# Crystals of four elements: elastic constant C44 and elastic constant C12

This table covers 7 crystals of four elements. Their elastic constant C44 and elastic constant C12 were calculated with MACE-MPA-0 using MACE 0.3.16.

```
crystal              C44 (GPa)  C12 (GPa)
CoNi2PtRu4 (P4/mmm)        175        201
Zr2HfCrN4 (P4mm)            87        190
ZrHfCN (P-6m2)             103        159
CoNiSi2P2 (R3m)             22        144
SrMgTi2O6 (Fm-3m)           89        109
ZrNiPtSi2 (I-4m2)           83        108
HgSiBiN (P3m1)              11         47
```

In this set the elastic constant C44 is highest for CoNi2PtRu4 (175 GPa) and lowest for HgSiBiN (11 GPa). Crystals with a higher elastic constant C12 tend to have a higher elastic constant C44 as well. Against the trend, Zr2HfCrN4 combines a higher elastic constant C12 than ZrHfCN (190 GPa versus 159 GPa) with a lower elastic constant C44 (87 GPa versus 103 GPa). The 3 crystals that contain silicon have a mean elastic constant C44 of 39 GPa. The others average 114 GPa.